# A comparison of density, mean nearest-neighbour distance and band gap among crystals that contain sulfur

This screening covered 16 crystals that contain sulfur. Their density, mean nearest-neighbour distance and band gap were computed with PBE in VASP and are collected in the table.

```
crystal	structure	density (g/cm³)	mean nearest-neighbour distance (Å)	band gap (eV)
Li8S3O	Pm-3m	1.717	2.2622	3.03
Mg4TeSeS2	Pm	2.882	2.5234	1.94
BaLi2S2	P-3m1	3.136	2.5730	2.81
Sc4S3O3	R32	3.329	2.2693	1.38
Mg3Cd3Se2S4	P3m1	3.740	2.5255	1.25
InCuSeS	R3m	5.112	2.4459	0.00
LiTaS2	P6_3/mmc	5.556	2.3172	0.16
Mg3Pb3Se4S2	P4mm	5.901	2.7267	1.00
PtSnSe2S2	Imm2	6.009	2.4898	0.48
Cs2CdAu4S4	Ibam	6.704	2.5957	2.10
CuHgTeS	R3m	6.838	2.4567	0.00
PtWSe2S2	Imm2	7.519	2.4301	0.00
YTaS2	R-3m	7.599	2.5977	0.00
YbTlSeS	R3m	7.752	2.9041	0.00
Co3Bi2S2	C2/m	8.480	2.3115	0.00
Ta3S2O2	Pm	8.959	2.2530	0.00
```

Where the density is higher, the band gap is usually smaller. Compare Cs2CdAu4S4 and InCuSeS. The density of Cs2CdAu4S4 (6.704 g/cm³) is higher than that of InCuSeS (5.112 g/cm³), but the band gap of Cs2CdAu4S4 (2.10 eV) is larger than that of InCuSeS (0.00 eV). Although the density of Cs2CdAu4S4 (6.704 g/cm³) is close to that of CuHgTeS (6.838 g/cm³), their band gap differs clearly, at 2.10 eV and 0.00 eV. Averaged over the 3 crystals that contain lithium, the band gap is 2.00 eV. For the remaining crystals the mean is 0.63 eV.